Calculated band gaps of crystals of space group C2

We calculate the band gaps of 9 crystals of space group C2 with LDA in Quantum ESPRESSO, and the following table reports the results. All structures enter these calculations after a prior relaxation with PBEsol. The calculations do not produce the mean atomic mass. We obtain it from the formula.

| crystal | mean atomic mass (u) | band gap (eV) |
|---|---|---|
| BPO4 | 17.6 | 3.822 |
| Li4YVO6 | 22.0 | 1.858 |
| Li4YNbO6 | 25.5 | 3.465 |
| SiGe3O8 | 31.2 | 3.664 |
| Li4YTaO6 | 32.8 | 3.939 |
| Ti4Si7Ge | 38.4 | 0.000 |
| V4Si7Ge | 39.4 | 0.000 |
| Ti2SiGe3 | 57.0 | 0.000 |
| GaInAu4 | 162.1 | 0.000 |

In the series Li4YVO6 1.858 eV, Li4YNbO6 3.465 eV, Li4YTaO6 3.939 eV, one element descends its group and the band gap climbs with every substitution. A higher mean atomic mass tends to go with a smaller band gap in this table. Li4YTaO6 and Li4YVO6 depart from the trend. With a mean atomic mass of 32.8 u, Li4YTaO6 exceeds Li4YVO6 (22.0 u), yet the band gap of Li4YTaO6, 3.939 eV, is larger than that of Li4YVO6, 1.858 eV. For the 5 crystals that contain oxygen, the band gap averages 3.350 eV. The remaining crystals average 0.000 eV.